Crystals of space group Pm-3n: calculated bulk modulus, elastic constant C44 and volume per atom

The values in the table were obtained from PET-OMat-S calculations in UPET and cover the bulk modulus, elastic constant C44 and volume per atom of 8 crystals of space group Pm-3n. The column for mean atomic mass was filled in from the formulas, not from the calculations.

```
crystal  bulk modulus (GPa)  C44 (GPa)  mean atomic mass (u)  volume per atom (Å³)
Cr3Si                236.67        141                 46.02                 11.50
V3Cu                 165.38         51                 54.09                 13.01
Mn3Ge                157.36         88                 59.36                 11.72
Nb3Ge                160.75         58                 87.84                 17.29
Nb3Sb                153.58         47                100.12                 18.81
Nb3Ir                215.39         84                117.73                 17.33
Hf3Ge                106.56         33                152.03                 20.11
Ta3Ge                180.37         65                153.87                 17.40
```

In this set, the bulk modulus was highest for Cr3Si, with 236.67 GPa, and lowest for Hf3Ge, with 106.56 GPa. On the whole, the elastic constant C44 was higher where the bulk modulus was higher, although the tendency was not strict. Against this tendency, V3Cu had a higher bulk modulus than Mn3Ge (165.38 GPa against 157.36 GPa) but an elastic constant C44 that was lower (51 GPa against 88 GPa). Averaged over the 4 crystals that contain germanium, the bulk modulus was 151.26 GPa. For the other crystals, the mean was 192.75 GPa.